## Films that contain hafnium: mean nearest-neighbour distance and minimum direct gap

Here we compare 9 films that contain hafnium. We calculate their mean nearest-neighbour distance and minimum direct gap with PBEsol, using the unnamed plane-wave code.

```
crystal          crystal structure                     film  mean nearest-neighbour distance (Å)  minimum direct gap (eV)
BaHfAs2(11-20)                R-3m                    8.0 Å                                2.748                      0.2
HfPtSn2Te8(110)                  –  11 Å, Hf at the surface                                2.746                      0.3
HfCu2Se3(110)                 C2/m                    3.7 Å                                2.346                      1.1
SrHfO3(100)                   Pnma                   11.6 Å                                2.101                      3.7
Hf2N2O(100)                   C2/m                   17.8 Å                                2.091                      2.0
HfO2(010)                     Pnma                    9.9 Å                                2.072                      3.8
ZrHf3O8(100)                  Cmmm                   10.3 Å                                2.014                      2.7
ZrHfO4(100)                   Pmmn                    7.2 Å                                2.006                      3.6
HfSiO4(110)               I4_1/amd                    7.0 Å                                1.721                      4.3
```

The minimum direct gap is largest for HfSiO4(110) and smallest for BaHfAs2(11-20): 4.3 eV against 0.2 eV. Crystals with a larger minimum direct gap mostly have a smaller mean nearest-neighbour distance.

SrHfO3(100) and ZrHf3O8(100) break the tendency. The minimum direct gap is larger for SrHfO3(100) (3.7 eV, against 2.7 eV), while the mean nearest-neighbour distance is larger for SrHfO3(100) (2.101 Å, against 2.014 Å). On average, the minimum direct gap is 3.4 eV for the 6 crystals that contain oxygen and 0.5 eV for the others.